**Maximum atomic spin moments, crystals that contain iron**

Table lists 7 crystals that contain iron with maximum atomic spin moments, calculated with r2SCAN+rVV10 in VASP. Crystal structures were relaxed with r2SCAN before these calculations. The mean atomic mass column comes from the formula, not from the calculations.

```
crystal,structure,max. spin moment of an atom (μB),mean atomic mass (u)
FeHO2,Pmn2_1,4.19,22
CaFeSi2O6,C2/c,3.68,25
Mn5FeSi2,Amm2,3.14,48
KHf2FeO6,Amm2,4.03,55
FeCoNi2,Pm,3.00,58
Al4FeOs,Pmc2_1,1.52,59
FePdTe2,P-3m1,3.07,104
```

Crystals with a larger maximum atomic spin moment mostly have a lower mean atomic mass. KHf2FeO6 vs CaFeSi2O6: the maximum atomic spin moment of KHf2FeO6 is larger (4.03 μB vs 3.68 μB), its mean atomic mass higher (55 u vs 25 u). Contrary to the trend. The 3 crystals that contain oxygen average 3.97 μB in maximum atomic spin moment. The others average 2.68 μB. The largest maximum atomic spin moment belongs to FeHO2 (4.19 μB) and the smallest to Al4FeOs (1.52 μB).